Data on density of states near the Fermi level, maximum shift of a host atom and outward shift of the neighbours for point defects in crystals that contain magnesium

For 9 point defects in crystals that contain magnesium, the density of states near the Fermi level, maximum shift of a host atom and outward shift of the neighbours were calculated with PBE using VASP 6.6.1 and are given below.

```
crystal,crystal structure,defect,DOS within 0.4 eV of the Fermi level (states/eV per atom),max. shift of a host atom (Å),mean outward shift of neighbours (Å)
Mg5Hg3,P6_3/mcm,"Hg-on-Mg antisite (8-fold site), cell of 32 atoms",0.31,0.105,0.066
MgAu,CsCl type,"Mg-on-Au antisite, cell of 32 atoms",0.29,0.158,0.113
MgHgB4C4,P2/m,"C vacancy (site 1 of 2), cell of 39 atoms",0.16,0.802,0.505
Mg2CdPI2Cl,P4/mmm,"P-on-I antisite, cell of 28 atoms",0.27,0.315,-0.304
MgZn2,cubic Laves,"Mg vacancy, cell of 23 atoms",0.29,0.140,-0.027
Mg14HfSn,Amm2,"Mg vacancy (site 5 of 7), cell of 31 atoms",0.50,0.133,-0.027
Mg5Ge,R32,"Mg vacancy (next to 3 Ge and 9 Mg), cell of 23 atoms",0.43,0.162,-0.028
LiMg2Pt,R-3m,"Mg-on-Pt antisite, +2% biaxial strain in the (111) plane, cell of 32 atoms",0.36,0.163,0.157
MgAl3B8,P6/mmm,"Al vacancy (site 2 of 2), cell of 47 atoms",0.11,0.113,-0.014
```

Across these crystals, the outward shift of the neighbours does not follow the density of states near the Fermi level in any evident way. The Mg vacancy in Mg14HfSn has the highest density of states near the Fermi level in the table at 0.50 states/eV per atom, while the Al vacancy in MgAl3B8 has the lowest at 0.11 states/eV per atom.